Calculations with PBE in the unnamed code gave the volume per atom, formation energy and density shown here. The set covers 7 crystals of three elements. The mean atomic mass was not computed in these runs. It is set by the composition.

| crystal | volume per atom (Å³) | formation energy (eV/atom) | density (g/cm³) | mean atomic mass (u) |
|---|---|---|---|---|
| Rb2SnBr6 (Fm-3m) | 37.00 | −1.307 | 3.835 | 85.5 |
| Si3Ge4Sn (I-42m) | 23.66 | 0.056 | 4.329 | 61.7 |
| ZrSiO4 (P2/c) | 11.51 | −2.825 | 4.409 | 30.6 |
| Ga3InO6 (R32) | 10.81 | −1.705 | 6.451 | 42.0 |
| ZnPtSn8 (C222) | 25.55 | −0.096 | 7.864 | 121.0 |
| NiCu5Sn2 (Pmm2) | 14.27 | −0.016 | 8.930 | 76.7 |
| HfWO4 (P-1) | 11.21 | −2.432 | 10.523 | 71.1 |

The volume per atom is largest for Rb2SnBr6 and smallest for Ga3InO6. The two values are 37.00 Å³ and 10.81 Å³. In most cases, where the mean atomic mass is higher, the volume per atom is larger. Not all pairs follow the trend. Ga3InO6 has a higher mean atomic mass than ZrSiO4 (42.0 u vs. 30.6 u). Its volume per atom is smaller, though: 10.81 Å³ vs. 11.51 Å³. Mean volume per atom: 11.18 Å³ for the 3 crystals that contain oxygen, 25.12 Å³ for the others.